## Computed substitution energy and distance to the site's neighbours of point defects in crystals that contain cadmium

The table below gives the substitution energy and distance to the site's neighbours of 9 point defects in crystals that contain cadmium, all calculated with PBEsol in the unnamed code.

```
crystal     crystal structure                                                              defect  substitution energy (eV)  mean distance to neighbours (Å)
BeCdGe2P4                 I-4                                          Cu-doped, cell of 40 atoms                      0.21                             2.24
CdCu2SnSe4              I-42m                                          Al-doped, cell of 32 atoms                     −1.05                             2.42
Cd3Hg3Te5S                 Cm                                          Cu-doped, cell of 36 atoms                      0.54                             2.51
Cd2TeS                   P3m1  Mn-doped, +3% biaxial strain in the (0001) plane, cell of 36 atoms                      0.78                             2.56
Mg2ZnCd2S5               Imm2                                          Te-doped, cell of 30 atoms                      1.18                             2.73
Cd5Te2SeS2                R3m                                          Cl-doped, cell of 30 atoms                      0.35                             2.82
MgCd2Se3               Cmc2_1                                          Sb-doped, cell of 24 atoms                      3.66                             2.84
Mg2CdSe3                   Cc                                           I-doped, cell of 36 atoms                      1.48                             2.96
CdHg4Te5                I-4m2                                          Bi-doped, cell of 30 atoms                      1.17                             3.03
```

As a tendency, a larger distance to the site's neighbours goes with a higher substitution energy. Cl-doped Cd5Te2SeS2 and Mn-doped Cd2TeS go against this. The distance to the site's neighbours of Cl-doped Cd5Te2SeS2 is larger (2.82 Å against 2.56 Å), but its substitution energy is lower (0.35 eV against 0.78 eV). Bi-doped CdHg4Te5 and Sb-doped MgCd2Se3 do not fit the tendency either. With 3.03 Å, the distance to the site's neighbours of Bi-doped CdHg4Te5 is larger than the 2.84 Å of Sb-doped MgCd2Se3, but the substitution energy of Bi-doped CdHg4Te5 is lower, at 1.17 eV against 3.66 eV. With distances to the site's neighbours of 2.82 Å and 2.84 Å, Cl-doped Cd5Te2SeS2 and Sb-doped MgCd2Se3 are close in distance to the site's neighbours, yet their substitution energies of 0.35 eV and 3.66 eV are not. The substitution energy is highest for Sb-doped MgCd2Se3 (3.66 eV) and lowest for Al-doped CdCu2SnSe4 (−1.05 eV).